Using PET-OMat-S in UPET, I worked out the change in volume per atom, substitution energy and distance to the site's neighbours for 9 point defects in crystals that contain carbon, and these calculated values make up the table below.

```json
[
  {"crystal": "GeSiC2", "crystal structure": "P-4m2", "defect": "Bi-doped, cell of 32 atoms", "change in volume (%)": 2.914, "substitution energy (eV)": 3.7, "mean distance to neighbours (Å)": 2.1969},
  {"crystal": "C", "crystal structure": "diamond", "defect": "P-doped, cell of 54 atoms", "change in volume (%)": 2.425, "substitution energy (eV)": 2.6, "mean distance to neighbours (Å)": 1.7009},
  {"crystal": "SnC", "crystal structure": "wurtzite", "defect": "Sb-doped, cell of 36 atoms", "change in volume (%)": -0.132, "substitution energy (eV)": 0.8, "mean distance to neighbours (Å)": 2.1698},
  {"crystal": "W2MoC3", "crystal structure": "P-6m2", "defect": "B-doped, cell of 24 atoms", "change in volume (%)": 0.668, "substitution energy (eV)": 0.5, "mean distance to neighbours (Å)": 2.2289},
  {"crystal": "HfTaC2", "crystal structure": "P4/mmm", "defect": "B-doped, cell of 32 atoms", "change in volume (%)": 0.577, "substitution energy (eV)": 0.2, "mean distance to neighbours (Å)": 2.2945},
  {"crystal": "Ge3C", "crystal structure": "P3m1", "defect": "N-doped, cell of 36 atoms", "change in volume (%)": 0.987, "substitution energy (eV)": -0.3, "mean distance to neighbours (Å)": 2.1883},
  {"crystal": "Si5C", "crystal structure": "I-4m2", "defect": "N-doped, cell of 30 atoms", "change in volume (%)": -0.108, "substitution energy (eV)": -0.5, "mean distance to neighbours (Å)": 2.0750},
  {"crystal": "ZrHfAl4C5", "crystal structure": "R3m", "defect": "Si-doped, cell of 33 atoms", "change in volume (%)": -1.048, "substitution energy (eV)": -1.0, "mean distance to neighbours (Å)": 1.9048},
  {"crystal": "TiSiC2", "crystal structure": "Cm", "defect": "N-doped, cell of 40 atoms", "change in volume (%)": -0.604, "substitution energy (eV)": -3.1, "mean distance to neighbours (Å)": 1.9486}
]
```

There is a general tendency for the substitution energy to be higher where the change in volume per atom is larger. N-doped Ge3C goes against this. Its change in volume per atom is larger than that of Sb-doped SnC (0.987 % against −0.132 %), yet its substitution energy is lower (−0.3 eV against 0.8 eV).